For this report, the shear modulus, bulk modulus and elastic constant C44 of 9 crystals of space group P-3m1 were calculated with PET-MAD-S 1.6 using UPET 0.3.1, and the results are collected in the following table. While the other values come from the calculations, the mean atomic mass is fixed by the formula of each crystal.

```json
[
  {"crystal": "In2AuSb3", "shear modulus (GPa)": 8.8, "bulk modulus (GPa)": 47.1, "mean atomic mass (u)": 132, "C44 (GPa)": 10.64},
  {"crystal": "CdPb2Se3", "shear modulus (GPa)": 20.3, "bulk modulus (GPa)": 53.7, "mean atomic mass (u)": 127, "C44 (GPa)": 26.85},
  {"crystal": "AgAuSn2", "shear modulus (GPa)": 21.4, "bulk modulus (GPa)": 64.4, "mean atomic mass (u)": 136, "C44 (GPa)": 22.41},
  {"crystal": "YGa2N3", "shear modulus (GPa)": 95.1, "bulk modulus (GPa)": 209.5, "mean atomic mass (u)": 45, "C44 (GPa)": 92.40},
  {"crystal": "In2CuAu", "shear modulus (GPa)": 12.3, "bulk modulus (GPa)": 76.6, "mean atomic mass (u)": 123, "C44 (GPa)": 29.48},
  {"crystal": "Al5Cu", "shear modulus (GPa)": 26.0, "bulk modulus (GPa)": 91.1, "mean atomic mass (u)": 33, "C44 (GPa)": 15.52},
  {"crystal": "AgAuPd6Sn4", "shear modulus (GPa)": 23.3, "bulk modulus (GPa)": 117.0, "mean atomic mass (u)": 118, "C44 (GPa)": 18.63},
  {"crystal": "Sn3SeS2", "shear modulus (GPa)": 27.2, "bulk modulus (GPa)": 53.4, "mean atomic mass (u)": 83, "C44 (GPa)": 40.77},
  {"crystal": "Ru3WN4", "shear modulus (GPa)": 63.9, "bulk modulus (GPa)": 208.6, "mean atomic mass (u)": 68, "C44 (GPa)": 47.71}
]
```

There is a tendency in the table for a higher elastic constant C44 to go together with a higher shear modulus, even if not every crystal fits it. One exception can be seen when comparing In2CuAu with Al5Cu. Although In2CuAu has the higher elastic constant C44 (29.48 GPa against 15.52 GPa), its shear modulus of 12.3 GPa is lower than that of Al5Cu, which is 26.0 GPa. A mean elastic constant C44 of 20.29 GPa is found for the 4 crystals that contain gold, against 44.65 GPa for all the others.